# Table of band gaps for crystals of space group R-3m that contain aluminium

The table below lists the band gaps I have calculated so far for 8 crystals of space group R-3m that contain aluminium, using PBEsol in the unnamed plane-wave code. Mean atomic masses follow from the formulas alone. They are not output of the calculations.

| crystal | band gap (eV) | mean atomic mass (u) |
|---|---|---|
| AlNi3 | 0.00 | 50.77 |
| Hf2Al4C5 | 0.00 | 47.72 |
| YAl3 | 0.00 | 42.46 |
| MgAl2S4 | 1.93 | 29.50 |
| Al | 0.00 | 26.98 |
| Al4C3 | 1.25 | 20.57 |
| AlN | 3.96 | 20.49 |
| LiAlO2 | 6.38 | 16.48 |

I see a general tendency for a larger band gap to go with a lower mean atomic mass. I note an exception in MgAl2S4 compared with Al: its band gap is larger (1.93 eV versus 0.00 eV), while its mean atomic mass is higher (29.50 u versus 26.98 u).